The following 11 crystals with the cubic Laves structure were calculated with MACE-MPA-0 in MACE 0.3.16, and the table gives their lattice parameter a and density.

```
crystal   a (Å)  density (g/cm³)
MgAl2    7.6634              2.3
LaAl2    8.1372              4.8
TiCo2    6.6944              7.3
NbCr2    6.9648              7.7
ZrCo2    6.9334              8.3
ThFe2    7.3822             11.4
TaZn2    7.0871             11.6
TiTa2    7.7293             11.8
HfCo2    6.8814             12.1
ScIr2    7.3817             14.2
HfTa2    7.8247             15.0
```

In this table the lattice parameter a is largest for LaAl2 and smallest for TiCo2, with values of 8.1372 Å and 6.6944 Å. In these data the lattice parameter a is not a useful indicator of the density. Splitting the table by whether the crystals contain cobalt gives mean lattice parameters a of 6.8364 Å for those 3 crystals and 7.5213 Å for the others. No monotonic change of the lattice parameter a is found in the series TiCo2 6.6944 Å, ZrCo2 6.9334 Å, HfCo2 6.8814 Å.